Table of electron affinity, minimum direct gap and ionisation energy for films that contain arsenic

For 15 films that contain arsenic we computed the electron affinity, minimum direct gap and ionisation energy with r2SCAN in the unnamed plane-wave code, and the results are collected in the table. We did not relax the structures with the same method. They had been relaxed with PBE before these calculations.

```
crystal             crystal structure    film  electron affinity (eV)  minimum direct gap (eV)  ionisation energy (eV)
GaIn4As5(100)                    Imm2   8.6 Å                     4.0                      1.1                   5.171
CaLiAs(10-10)                   P-62m  12.4 Å                     1.9                      1.2                   3.053
AlIn2As2N(100)                   Imm2   7.7 Å                     4.6                      0.4                   4.995
In4SbAs3(11-20)                  P3m1  11.1 Å                     4.2                      0.9                   5.044
Ga2SbAs(11-20)                    R3m  10.6 Å                     4.2                      0.7                   4.902
CdAs(001)                        Pbca  12.3 Å                     4.0                      0.7                   4.682
CuAsS(100)                       Pnma   5.7 Å                     4.2                      0.3                   4.583
In5As4N(11-20)                    R3m   4.2 Å                     3.8                      1.7                   5.495
GaInAs2(11-20)                    R3m  10.6 Å                     4.1                      1.0                   5.136
Ga2InSbAs2(11-20)                P3m1   8.6 Å                     3.9                      1.2                   5.061
AlGa2In2As5(11-20)                R3m   4.2 Å                     3.6                      2.1                   5.535
Al2Ga3SbAs4(010)                 Imm2   4.1 Å                     3.8                      1.4                   5.181
GaIn2As2N(100)                   Imm2   7.8 Å                     4.2                      1.0                   5.148
Al2Ga2SbAs3(11-20)                R3m   8.3 Å                     4.0                      1.6                   5.249
Al2AsP(11-20)                     R3m   7.9 Å                     4.2                      1.8                   5.821
```

The highest ionisation energy belongs to Al2AsP(11-20) (5.821 eV), the lowest ionisation energy to CaLiAs(10-10) (3.053 eV). There is a tendency in the table: a higher ionisation energy mostly comes with a larger minimum direct gap. Compare In4SbAs3(11-20) with CaLiAs(10-10). Although In4SbAs3(11-20) has a higher ionisation energy (5.044 eV versus 3.053 eV), its minimum direct gap is smaller (0.9 eV versus 1.2 eV). For AlIn2As2N(100) the ionisation energy is 4.995 eV, for Ga2InSbAs2(11-20) it is 5.061 eV, almost the same. Their minimum direct gap, on the other hand, is 0.4 eV and 1.2 eV.